**Calculated band gaps of crystals that contain rubidium**

Ran 12 crystals that contain rubidium in VASP 6.6.1 with SCAN. The table lists the resulting band gaps. Structures were relaxed beforehand with a different method, PBEsol. Not computed: mean atomic mass. It is fixed by the formula.

```json
[
  {"crystal": "RbBi2 (cubic Laves)", "mean atomic mass (u)": 167.8, "band gap (eV)": 0.00},
  {"crystal": "RbCaAs (P4/nmm)", "mean atomic mass (u)": 66.8, "band gap (eV)": 1.91},
  {"crystal": "RbLaTi2S6 (P4/mmm)", "mean atomic mass (u)": 51.2, "band gap (eV)": 0.00},
  {"crystal": "Rb2InAgBr6 (Fm-3m)", "mean atomic mass (u)": 87.3, "band gap (eV)": 0.46},
  {"crystal": "RbFeF3 (cubic perovskite)", "mean atomic mass (u)": 39.7, "band gap (eV)": 0.00},
  {"crystal": "RbCd2AsSe (I-4m2)", "mean atomic mass (u)": 92.8, "band gap (eV)": 0.00},
  {"crystal": "Rb3NbO8 (I-42m)", "mean atomic mass (u)": 39.8, "band gap (eV)": 3.34},
  {"crystal": "RbAu3PI (P3m1)", "mean atomic mass (u)": 139.0, "band gap (eV)": 0.22},
  {"crystal": "RbVO2 (P4/mmm)", "mean atomic mass (u)": 42.1, "band gap (eV)": 0.00},
  {"crystal": "RbLaAu4O8 (I-4)", "mean atomic mass (u)": 81.4, "band gap (eV)": 2.00},
  {"crystal": "Rb2S (Pnma)", "mean atomic mass (u)": 67.7, "band gap (eV)": 2.66},
  {"crystal": "RbCaSb (P4/nmm)", "mean atomic mass (u)": 82.4, "band gap (eV)": 2.07}
]
```

Mean atomic mass is almost equal for RbFeF3 and Rb3NbO8, at 39.7 u and 39.8 u. But band gap is 0.00 eV for RbFeF3 and 3.34 eV for Rb3NbO8. No clear link between mean atomic mass and band gap in this table.